### Data set: crystals that contain nitrogen and their maximum zone-centre phonon frequency without LO shift, bulk modulus and elastic constant C11

Below are 9 crystals that contain nitrogen. Their maximum zone-centre phonon frequency without LO shift, bulk modulus and elastic constant C11 were computed at the PBEsol level with VASP.

| crystal | structure | max. phonon at Γ, no LO shift (cm⁻¹) | bulk modulus (GPa) | C11 (GPa) |
|---|---|---|---|---|
| AlB2N3 | P3m1 | 1158.39 | 288.1 | 564 |
| HfVCN | P4/mmm | 649.54 | 279.8 | 484 |
| ScInN2 | P-3m1 | 621.65 | 196.0 | 381 |
| CuAsN2 | I-42d | 704.36 | 168.1 | 222 |
| LuSc3N4 | P-43m | 602.14 | 144.4 | 174 |
| Y3GaN4 | P-4m2 | 601.63 | 124.2 | 194 |
| Co2BrN | P-4m2 | 698.71 | 98.9 | 173 |
| Al6P5N | P31m | 602.94 | 98.6 | 172 |
| KTiCuN2 | P-4m2 | 541.04 | 80.5 | 192 |

There is a general trend between the elastic constant C11 and the bulk modulus. It is not strict, but a higher elastic constant C11 mostly means a higher bulk modulus. KTiCuN2 and Co2BrN run against this tendency. Although KTiCuN2 has the higher elastic constant C11 (192 GPa, compared with 173 GPa for Co2BrN), its bulk modulus of 80.5 GPa is lower than the 98.9 GPa of Co2BrN. Look at the column for the elastic constant C11. Its largest entry, 564 GPa, is that of AlB2N3. Its smallest entry, 172 GPa, is that of Al6P5N.